**Calculated mean nearest-neighbour distance, elastic constant C13 and elastic constant C12 of crystals that contain platinum**

Below are 15 crystals that contain platinum with their mean nearest-neighbour distance, elastic constant C13 and elastic constant C12. All values were calculated with MACE-MPA-0 using MACE 0.3.16.

```
crystal,mean nearest-neighbour distance (Å),C13 (GPa),C12 (GPa)
PtRu5 (P-6m2),2.648,179.92,204.9
Hf2NiPtSn2 (R3m),2.648,94.28,99.9
CuAgPtIr (P3m1),2.711,105.59,156.5
Fe2Ni3Pt (P4/mmm),2.539,165.62,80.9
Co3PtGeS2 (R-3m),2.289,96.35,82.1
NiPtSe2 (P-3m1),2.597,87.81,124.6
Al5NiCuPt2 (P3m1),2.495,92.42,97.0
LaFePtGe2 (I-4m2),2.635,69.43,31.6
LiMgPt4 (P-6),2.753,94.60,133.5
CoPdPt (P3m1),2.625,131.76,159.6
PdPt3Te8 (R-3),2.756,54.91,52.9
YZnPt (I4mm),2.871,80.28,66.7
Ta4PtSnC4 (P3m1),2.137,90.64,131.6
Fe2CoPt (P-6m2),2.544,104.13,159.5
Fe3Ni4Pt (P4/mmm),2.530,159.38,93.5
```

Sorting by mean nearest-neighbour distance doesn't bring the elastic constant C13 into any clear order here. PtRu5 and LaFePtGe2 have nearly the same mean nearest-neighbour distance (2.648 Å and 2.635 Å), but clearly different values of elastic constant C13: 179.92 GPa and 69.43 GPa.